Computed density and lattice parameter a of crystals of space group Pmmm that contain platinum

Calculations with SevenNet-l3i5, run in SevenNet, gave the density and lattice parameter a of 15 crystals of space group Pmmm that contain platinum, which are listed in the table. Unlike the other columns, the mean atomic mass did not come from the calculations. It followed directly from the formula. We did not determine whether every crystal in the list can be made. Some of them exist only on paper, and calculations of this kind do not decide the question.

| crystal | mean atomic mass (u) | density (g/cm³) | a (Å) |
|---|---|---|---|
| NiPtW2 | 155.4 | 17.593 | 2.73 |
| CoCuPt2 | 128.2 | 15.801 | 2.74 |
| FeCoPt2 | 126.2 | 15.712 | 2.67 |
| CoNiPtW | 124.1 | 15.630 | 3.54 |
| CoNiPtRu | 103.4 | 13.426 | 3.49 |
| FePd2Pt | 115.9 | 13.149 | 2.73 |
| FeCoNi4Pt2 | 92.5 | 12.679 | 3.71 |
| NiCuAgPt | 106.3 | 12.505 | 2.84 |
| Cu3Pt | 96.4 | 12.461 | 2.71 |
| NiPd2Pt2Ge | 122.4 | 12.242 | 4.14 |
| MnCoNiPt | 91.9 | 12.040 | 3.70 |
| Fe4CoNiPt2 | 91.4 | 11.841 | 2.72 |
| AlCo2Pt | 85.0 | 11.072 | 2.69 |
| Fe3Ni8Pt | 69.3 | 10.008 | 3.61 |
| NiPtS2 | 79.5 | 7.557 | 3.27 |

In this table, the lattice parameter a and the density showed no clear relation. Averaged over the 10 crystals that contain nickel, the lattice parameter a was 3.38 Å. For the other crystals, the mean was 2.71 Å.